We calculate the maximum shift of a host atom and outward shift of the neighbours of 8 point defects in crystals that contain antimony with SevenNet-0, using SevenNet, and collect the results below.

```
crystal         crystal structure                                                defect  max. shift of a host atom (Å)  mean outward shift of neighbours (Å)
In6Sb2AsP3                   P3m1      Sb-on-P antisite (site 2 of 3), cell of 36 atoms                           0.21                                  0.20
Fe2NiPdSb12                   P-1     Ni-on-Fe antisite (site 1 of 2), cell of 32 atoms                           0.06                                  0.05
Al6Sb2As3P                   Pmm2            Al vacancy (site 1 of 6), cell of 23 atoms                           0.37                                 -0.34
ScSbTe2Se                       –            Se-on-Sb antisite, sheet, cell of 35 atoms                           0.30                                  0.30
AlSb                  zinc blende                          Sb vacancy, cell of 31 atoms                           0.66                                 -0.66
Al4SbAs2P                     I-4                    Sb-on-P antisite, cell of 32 atoms                           0.23                                  0.23
Al3Ga4InSb6As2                 Pm  Al vacancy (next to 2 As and 2 Sb), cell of 31 atoms                           0.33                                 -0.17
InSbSe3                         –    Se vacancy (next to 3 Sb), sheet, cell of 34 atoms                           0.31                                  0.04
```

Crystals with a larger outward shift of the neighbours mostly have a smaller maximum shift of a host atom. Compare the Se-on-Sb antisite in ScSbTe2Se and the Ni-on-Fe antisite in Fe2NiPdSb12. The outward shift of the neighbours of the Se-on-Sb antisite in ScSbTe2Se is larger, 0.30 Å against 0.05 Å, yet its maximum shift of a host atom of 0.30 Å is larger than the 0.06 Å of the Ni-on-Fe antisite in Fe2NiPdSb12. At 0.66 Å, the maximum shift of a host atom of the Sb vacancy in AlSb is the largest in the set. The Ni-on-Fe antisite in Fe2NiPdSb12 has the smallest, 0.06 Å. The 4 crystals that contain aluminium have a mean maximum shift of a host atom of 0.40 Å, the others 0.22 Å.